Computed density, formation energy and volume per atom for crystals that contain germanium

For 7 crystals that contain germanium, the density, formation energy and volume per atom were calculated with SevenNet-0 using SevenNet 0.13.0, and the results are given in the table.

| crystal | structure | density (g/cm³) | formation energy (eV/atom) | volume per atom (Å³) |
|---|---|---|---|---|
| Si3Ge3N8 | P-6 | 4.2 | -0.624 | 11.587 |
| Ge2SnS3 | P4/mmm | 4.5 | -0.218 | 22.063 |
| Si3Ge2Sn3 | P1 | 4.9 | 0.230 | 24.592 |
| GeSn | Imm2 | 5.3 | 0.044 | 30.077 |
| GeO2 | fluorite | 6.2 | -1.072 | 9.291 |
| Co4GeP | P-6m2 | 8.5 | -0.218 | 11.069 |
| NiPtGe2 | P2_1/m | 10.9 | -0.416 | 15.169 |

In most cases, the volume per atom is larger where the formation energy is higher. Counter to the trend, Co4GeP shows a volume per atom of 11.069 Å³, which is smaller than the 15.169 Å³ found for NiPtGe2, even though Co4GeP has the higher formation energy (-0.218 eV/atom against -0.416 eV/atom).